The table below lists mean nearest-neighbour distance and surface energy for 17 films with (110) faces. All values are calculated, using MACE-MPA-0 in MACE 0.3.16.

| crystal | crystal structure | film | mean nearest-neighbour distance (Å) | surface energy (J/m²) |
|---|---|---|---|---|
| HfOs(110) | CsCl type | 11.4 Å | 2.747 | 2.233 |
| Ga2Cu(110) | antifluorite | 8.1 Å | 2.539 | 0.747 |
| ZnO(110) | zinc blende | 8.0 Å | 1.952 | 0.946 |
| ZrSiO4(110) | I4_1/amd | 4.7 Å | 1.741 | 1.130 |
| Ga2Ni3Sb2(110) | C2/m | 7.3 Å | 2.402 | 0.911 |
| AlN(110) | zinc blende | 6.2 Å | 1.843 | 2.165 |
| LiGaO2(110) | P4/mmm | 6.4 Å | 1.946 | 0.336 |
| NbRuSb(110) | half-Heusler | 6.6 Å | 2.637 | 1.666 |
| Al2NiCu(110) | P4/mmm | 6.2 Å | 2.486 | 1.235 |
| HfFe2W(110) | P4/mmm | 8.5 Å | 2.526 | 2.146 |
| Li3Sb(110) | Fm-3m | 9.2 Å | 2.721 | 0.553 |
| CuPtO2(110) | Pmna | 9.9 Å | 1.944 | 1.063 |
| SnTe(110) | rock salt | 6.8 Å | 3.130 | 0.379 |
| MgScGa(110) | half-Heusler | 9.0 Å | 2.770 | 1.014 |
| MnFe(110) | P4/mmm | 6.9 Å | 2.451 | 2.809 |
| TaWMo(110) | I4mm | 9.0 Å | 2.700 | 2.947 |
| TiRuO4(110) | I4_1md | 6.9 Å | 1.899 | 0.952 |

The surface energy ranges from 0.336 J/m² for LiGaO2(110) to 2.947 J/m² for TaWMo(110). In this set, mean nearest-neighbour distance and surface energy look unrelated. AlN(110) and HfFe2W(110) are close in surface energy (2.165 J/m², 2.146 J/m²) but not in mean nearest-neighbour distance (1.843 Å, 2.526 Å). The 4 crystals that contain gallium have a mean surface energy of 0.752 J/m². The others average 1.556 J/m².